Calculated density, mean nearest-neighbour distance and formation energy for crystals of space group Cm that contain tellurium

The following table gives calculated density, mean nearest-neighbour distance and formation energy for 9 crystals of space group Cm that contain tellurium. The calculations used r2SCAN and were carried out with VASP 6.6.1. Mean atomic masses are derived from the formulas and do not depend on the calculations.

| crystal | density (g/cm³) | mean nearest-neighbour distance (Å) | mean atomic mass (u) | formation energy (eV/atom) |
|---|---|---|---|---|
| Zn3HgTe2Se2 | 6.2 | 2.56 | 101 | -0.53 |
| Sn4Te2SeS5 | 5.0 | 2.66 | 81 | -0.36 |
| Ge2Sb2Te4S | 5.5 | 2.71 | 103 | -0.05 |
| Ge2As2Te3S2 | 5.0 | 2.49 | 82 | -0.01 |
| Cd6HgTe6Se | 5.9 | 2.79 | 123 | -0.53 |
| Bi3AsTe5Se | 7.0 | 2.94 | 142 | -0.21 |
| Hg2PbTe2Se | 7.7 | 2.78 | 157 | -0.28 |
| MgCd2HgTe2S2 | 5.4 | 2.63 | 96 | -0.68 |
| HgZnTe2 | 6.8 | 2.69 | 130 | -0.37 |

Crystals with a higher mean atomic mass tend to have a larger mean nearest-neighbour distance as well, although the relation is not strict. The tendency does not hold for Zn3HgTe2Se2 and Sn4Te2SeS5. Although the mean atomic mass of Zn3HgTe2Se2 is higher (101 u compared with 81 u), its mean nearest-neighbour distance, 2.56 Å, is smaller than that of Sn4Te2SeS5, 2.66 Å. The mean nearest-neighbour distance ranges from 2.49 Å for Ge2As2Te3S2 to 2.94 Å for Bi3AsTe5Se.